### Density of states near the Fermi level, density, lattice parameter b and volume per atom of crystals of space group Immm that contain molybdenum

The table below lists the density of states near the Fermi level, density, lattice parameter b and volume per atom of 6 crystals of space group Immm that contain molybdenum. All values were calculated with r2SCAN in GPAW 26.7.0.

<table>
<tr><th>crystal</th><th>DOS within 0.2 eV of the Fermi level (states/eV per atom)</th><th>density (g/cm³)</th><th>b (Å)</th><th>volume per atom (Å³)</th></tr>
<tr><td>Pt2Mo</td><td>0.604</td><td>17.730</td><td>3.9610</td><td>15.177</td></tr>
<tr><td>W2Mo</td><td>0.685</td><td>15.805</td><td>4.6133</td><td>16.237</td></tr>
<tr><td>Fe2MoB4</td><td>0.470</td><td>7.145</td><td>3.0454</td><td>8.329</td></tr>
<tr><td>AlMo3</td><td>0.718</td><td>8.486</td><td>4.4107</td><td>15.402</td></tr>
<tr><td>Ag2Mo</td><td>0.695</td><td>10.361</td><td>4.3520</td><td>16.650</td></tr>
<tr><td>NbMo3SiC3</td><td>0.663</td><td>7.737</td><td>4.6275</td><td>11.935</td></tr>
</table>

The volume per atom ranges from 8.329 Å³ for Fe2MoB4 up to 16.650 Å³ for Ag2Mo. On the whole, the volume per atom tends to be larger where the density of states near the Fermi level is higher. AlMo3 departs from this tendency: its density of states near the Fermi level is higher than that of W2Mo (0.718 states/eV per atom against 0.685 states/eV per atom), yet its volume per atom is smaller (15.402 Å³ against 16.237 Å³).